Electronic permittivity and lattice parameter c of crystals of space group P2_1

The table below lists the electronic permittivity and lattice parameter c of 12 crystals of space group P2_1, all calculated with PBE in VASP.

```
crystal    electronic relative permittivity   c (Å)
HfSiN2O                                 4.0  5.9609
LuNbO4                                  5.6  5.3598
CsSbH2O4                                2.6  8.4744
ZrGeO4                                  5.2  5.3890
YNbO4                                   5.4  5.4276
Zn2SiGeN4                               5.3  6.4056
CsPH2O4                                 2.3  8.0307
Al2GaAsN2                               8.0  5.9398
CsAsH2O4                                2.5  8.2469
ZrSiN2O                                 4.2  6.0090
SiGeN2O                                 3.7  5.4287
TiSiN2O                                 4.8  5.6913
```

As a rule, though with exceptions, the lattice parameter c is smaller where the electronic permittivity is higher. This does not hold for Zn2SiGeN4 and SiGeN2O, though: the electronic permittivity of Zn2SiGeN4 is higher (5.3 compared with 3.7), yet its lattice parameter c is larger than that of SiGeN2O (6.4056 Å compared with 5.4287 Å). The electronic permittivity runs from 2.3 for CsPH2O4 up to 8.0 for Al2GaAsN2.